We calculate the density of states near the Fermi level and change in volume per atom of 6 point defects in crystals that contain nitrogen with PBE in GPAW 26.7.0, and the following table reports the results.

| crystal | crystal structure | defect | DOS within 0.4 eV of the Fermi level (states/eV per atom) | change in volume (%) |
|---|---|---|---|---|
| TaWN2 | Pmm2 | 25% O | 0.53 | 2.824 |
| Cu2NF | P-4m2 | 25% C | 0.33 | -0.823 |
| Zr2HfTiN4 | Cmmm | 25% C | 0.32 | 1.664 |
| ZrN | rock salt | 25% C | 0.29 | 1.915 |
| Hf2TiNbN4 | Pmn2_1 | 25% Na | 0.28 | -0.133 |
| ZrHfCN | R3m | 25% Pb | 0.28 | 5.044 |

The change in volume per atom spans a range from -0.823 % for Cu2NF with 25% C to 5.044 % for ZrHfCN with 25% Pb. The data reveal no systematic link between the density of states near the Fermi level and the change in volume per atom.